The table below lists the maximum zone-centre phonon frequency without LO shift, Poisson's ratio and transverse speed of sound of 15 crystals of four elements, all calculated with SevenNet-l3i5 in SevenNet.

| crystal | structure | max. phonon at Γ, no LO shift (cm⁻¹) | Poisson's ratio | transverse speed of sound (km/s) |
|---|---|---|---|---|
| CaLiAlAu | F-43m | 304.8 | 0.3814 | 1.5 |
| Zn2Hg2Se3S | Pm | 267.1 | 0.3537 | 1.6 |
| GaHgSbS | R3m | 274.3 | 0.2980 | 1.6 |
| YTaPb2S6 | C2/m | 408.7 | 0.3604 | 1.8 |
| AlGa2Sb2As | P3m1 | 316.5 | 0.2948 | 2.0 |
| BaSrZnP2 | Cmc2_1 | 252.6 | 0.3114 | 2.1 |
| Ti2NbCo8W | Pmm2 | 345.7 | 0.3472 | 2.7 |
| LaYTa2O8 | P2 | 774.9 | 0.2964 | 2.8 |
| Sr2GePbO6 | Fm-3m | 709.6 | 0.2778 | 3.1 |
| AlGaInP3 | Imm2 | 392.2 | 0.2643 | 3.2 |
| Ba2ScTaO6 | P4/mmm | 715.9 | 0.2414 | 3.6 |
| AlGaInN3 | P2_1 | 670.9 | 0.2840 | 3.8 |
| Al2CdGeO6 | R3 | 704.3 | 0.2979 | 4.0 |
| Zr6HfTiN8 | P2/m | 528.0 | 0.2837 | 4.0 |
| Mg3NiSi2O8 | Pmc2_1 | 929.6 | 0.2534 | 4.5 |

There is a general tendency in the table for a higher transverse speed of sound to go with a lower Poisson's ratio, although it does not hold for every pair. Compare Al2CdGeO6 and Sr2GePbO6. Although Al2CdGeO6 has the higher transverse speed of sound (4.0 km/s, with 3.1 km/s for Sr2GePbO6), its Poisson's ratio is higher, at 0.2979 against 0.2778. For transverse speed of sound, the extremes are Mg3NiSi2O8 at 4.5 km/s and CaLiAlAu at 1.5 km/s, the former being the highest and the latter the lowest in the set.